# Crystals of space group Pm-3m: calculated Young's modulus and Debye temperature

Collected here are the Young's modulus and Debye temperature of 7 crystals of space group Pm-3m. None of the values is taken from experiment, since each was obtained in a PET-OMAD-S calculation with UPET.

| crystal | Young's modulus (GPa) | elastic Debye temperature (K) |
|---|---|---|
| Rb4IBr3 | 16.67 | 130.0 |
| CsK3Br4 | 17.70 | 147.7 |
| CsK3H4 | 18.34 | 219.6 |
| Sc4As3P | 132.21 | 412.9 |
| HfTa3C4 | 407.87 | 497.6 |
| Lu3TiN4 | 384.59 | 555.5 |
| Ca4SO3 | 151.37 | 586.1 |

Within the table, HfTa3C4 has the highest Young's modulus, at 407.87 GPa, while Rb4IBr3 has the lowest, at 16.67 GPa. As a rule, though not without exceptions, the crystals with a higher Debye temperature are also those with a higher Young's modulus. One pair that departs from this trend is Ca4SO3 and HfTa3C4. Although the Debye temperature of Ca4SO3 is higher (586.1 K compared with 497.6 K), its Young's modulus of 151.37 GPa is lower than the 407.87 GPa found for HfTa3C4.